**Electronic permittivity and formation energy in crystals that contain lead**

Calculated with r2SCAN in the unnamed plane-wave code: electronic permittivity and formation energy of 7 crystals that contain lead.

```
crystal     structure  electronic relative permittivity  formation energy (eV/atom)
Ca3PbF8         Pm-3m                             2.453                      -3.805
CaTi2PbO6        P4mm                             5.569                      -2.967
Ba2ZrPbO6       Fm-3m                             4.730                      -2.766
ZrTi2Pb3O9       Pmm2                             5.838                      -2.594
MgSnPbBr6        P312                             4.623                      -1.251
Zn3PbS4          P3m1                             6.231                      -0.813
Si7PbC8            Pm                             7.414                      -0.031
```

Mostly, the formation energy is higher in crystals whose electronic permittivity is higher. The tendency does not always hold. For CaTi2PbO6, the electronic permittivity is higher than for MgSnPbBr6 (5.569 against 4.623), and still its formation energy is lower (-2.967 eV/atom against -1.251 eV/atom).

Split the table into the 3 crystals that contain oxygen and the rest. The mean formation energy is -2.776 eV/atom in the first group and -1.475 eV/atom in the second. The formation energy ranges from -3.805 eV/atom for Ca3PbF8 to -0.031 eV/atom for Si7PbC8.